**Sheets that contain tellurium: mean nearest-neighbour distance and net spin moment per atom**

All values in the table were calculated with PBE+D3(BJ) using GPAW. They cover the mean nearest-neighbour distance and net spin moment per atom of 9 sheets that contain tellurium.

| crystal | form | mean nearest-neighbour distance (Å) | net moment per atom (μB) |
|---|---|---|---|
| LaCeTe6 | single layer | 3.160 | 0.053 |
| CeTe3 | single layer | 3.147 | 0.191 |
| TaVTe4 | 2 layers | 2.720 | 0.237 |
| CrMoGe2Te6 | 2 layers | 2.601 | 0.557 |
| CrGeTe3 | 2 layers | 2.591 | 0.600 |
| FeTe | 4 layers | 2.557 | 0.995 |
| Cr2SiGeTe6 | 2 layers | 2.554 | 0.600 |
| CrSiTe3 | 2 layers | 2.520 | 0.600 |
| Fe2TeSe | single layer | 2.439 | 0.930 |

A larger net spin moment per atom mostly goes with a smaller mean nearest-neighbour distance. FeTe and CrSiTe3 do not follow this: FeTe has the larger net spin moment per atom (0.995 μB against 0.600 μB), but its mean nearest-neighbour distance is larger (2.557 Å against 2.520 Å). The largest net spin moment per atom belongs to FeTe and the smallest net spin moment per atom to LaCeTe6.